# Table of electron affinity, minimum direct gap and ionisation energy for films that contain germanium

The table below lists the electron affinity, minimum direct gap and ionisation energy of 10 films that contain germanium, all calculated with AM05 in SIESTA. Before these calculations, the structures had been relaxed with PBEsol.

\begin{tabular}{lrrrrr}
\hline
crystal & crystal structure & film & electron affinity (eV) & minimum direct gap (eV) & ionisation energy (eV) \\
\hline
Ge2PNO(010) & Cc & 6.2 Å & 4.11 & 1.341 & 5.43 \\
GeSn4Te4Se(11-20) & R3m & 6.5 Å & 4.04 & 0.532 & 4.42 \\
Zn2GeSn2O8(100) & C2/m & 5.2 Å & 4.62 & 2.481 & 6.86 \\
SiGe(10-10) & wurtzite & 6.8 Å, H-capped & 3.29 & 1.150 & 4.42 \\
Ge2SnSe3(11-20) & P3m1 & 4.0 Å & 3.69 & 1.375 & 4.75 \\
SiGeSn2(11-20) & R3m & 8.5 Å, H-capped & 3.52 & 1.050 & 4.34 \\
ZrGeSO3(001) & – & 10 Å, S at the surface & 4.68 & 1.503 & 5.74 \\
Ge3TeSeS(11-20) & P3m1 & 4.0 Å & 3.81 & 1.177 & 4.89 \\
GeO2(110) & rutile & 6.3 Å & 6.09 & 1.790 & 7.88 \\
SnGeSiC(11-20) & P3m1 & 3.7 Å & 3.91 & 0.774 & 4.66 \\
\hline
\end{tabular}

The largest minimum direct gap belongs to Zn2GeSn2O8(100) (2.481 eV), the smallest to GeSn4Te4Se(11-20) (0.532 eV). There is a rough trend. A higher ionisation energy usually comes with a larger minimum direct gap.

Compare GeSn4Te4Se(11-20) and SiGeSn2(11-20): GeSn4Te4Se(11-20) has an ionisation energy of 4.42 eV and SiGeSn2(11-20) one of 4.34 eV, so GeSn4Te4Se(11-20) has the higher ionisation energy. Its minimum direct gap is smaller, though: 0.532 eV for GeSn4Te4Se(11-20), 1.050 eV for SiGeSn2(11-20). Averaged over the 4 crystals that contain oxygen, the minimum direct gap is 1.779 eV. For the rest it is 1.010 eV.